The minimum optical phonon frequency and Young's modulus of 11 crystals of space group C2 were computed with PET-OMAD-S in UPET 0.3.1. The table collects the results.

| crystal | min. optical phonon at Γ (cm⁻¹) | Young's modulus (GPa) |
|---|---|---|
| CdHgSnSe2S2 | 40.7 | 34 |
| Ga4Te3Se3 | 41.8 | 43 |
| In7As2P5 | 59.4 | 77 |
| AlIn4As3P2 | 61.6 | 74 |
| Ta3SiGe5 | 100.3 | 271 |
| ZrTiSi2Ge2 | 110.2 | 203 |
| HfTiSi2Ge2 | 115.6 | 213 |
| Ta2Nb2AsN3 | 122.5 | 336 |
| Sc6AlGaN8 | 135.5 | 345 |
| Si3Ge3N8 | 176.9 | 303 |
| Ti3MoSi2C6 | 177.2 | 165 |

In general, a higher minimum optical phonon frequency goes with a higher Young's modulus, with some exceptions. Compare Ti3MoSi2C6 and Ta3SiGe5. The minimum optical phonon frequency is 177.2 cm⁻¹ for Ti3MoSi2C6 and 100.3 cm⁻¹ for Ta3SiGe5. The Young's modulus of Ti3MoSi2C6, 165 GPa, is nevertheless lower than that of Ta3SiGe5, 271 GPa.